Volume per atom, density and formation energy of crystals of three elements

The workflow computed volume per atom, density and formation energy for 15 crystals of three elements. It used rev-vdW-DF2 as the method and VASP as the program. The results are collected in the following table. The chemical formula alone gives the mean atomic mass. It is listed for reference, not as a calculated result.

| crystal | structure | volume per atom (Å³) | density (g/cm³) | mean atomic mass (u) | formation energy (eV/atom) |
|---|---|---|---|---|---|
| VGe2Bi | R3m | 21.6 | 7.777 | 101.3 | 0.274 |
| Sb4Te5Se | P2/m | 31.8 | 6.285 | 120.4 | -0.155 |
| Sb2Te2Se | P-1 | 30.8 | 6.225 | 115.5 | -0.172 |
| W4Te5Se3 | P3m1 | 23.5 | 9.479 | 134.2 | -0.214 |
| PtWSe4 | Pmn2_1 | 21.3 | 9.023 | 115.8 | -0.239 |
| CrFeSe2 | P-4m2 | 18.7 | 5.904 | 66.4 | -0.276 |
| GeSnS4 | P-3m1 | 21.4 | 4.138 | 53.3 | -0.396 |
| CrPS3 | C2/m | 18.5 | 3.216 | 35.8 | -0.461 |
| GaInSe2 | P4/ncc | 25.9 | 5.488 | 85.6 | -0.510 |
| Pb2SeS | R-3m | 27.9 | 7.821 | 131.4 | -0.615 |
| W2Se3S | P-3m1 | 19.9 | 8.845 | 106.1 | -0.647 |
| FeNiCl4 | C2/m | 20.0 | 3.539 | 42.7 | -0.792 |
| TaCrS4 | P-6m2 | 17.7 | 5.646 | 60.2 | -0.959 |
| W4Se5O3 | Cm | 17.5 | 9.308 | 98.2 | -1.028 |
| CdFeO2 | P4/mmm | 11.7 | 7.077 | 50.1 | -1.035 |

Of all crystals in the table, W4Te5Se3 has the highest density, with 9.479 g/cm³. CrPS3 has the lowest, with 3.216 g/cm³. In this table, a higher density tends to go with a higher mean atomic mass. The tendency has exceptions. W4Se5O3 and Sb4Te5Se are an example of an exception. Although the density of W4Se5O3 is higher, at 9.308 g/cm³ against 6.285 g/cm³, its mean atomic mass is lower, at 98.2 u against 120.4 u. Sb4Te5Se has the heavier atoms of the two, yet it is less dense than W4Se5O3. The reason is that its atoms take up more room. Its volume per atom is 31.8 Å³, against 17.5 Å³ for W4Se5O3. A further exception concerns CdFeO2 and GaInSe2. Of the two, CdFeO2 has the higher density: 7.077 g/cm³ compared with 5.488 g/cm³. Yet the mean atomic mass of CdFeO2 is lower than that of GaInSe2: 50.1 u compared with 85.6 u. More room per atom explains why GaInSe2 is less dense than CdFeO2. The volume per atom is 25.9 Å³ for GaInSe2 and 11.7 Å³ for CdFeO2. This outweighs the heavier atoms of GaInSe2.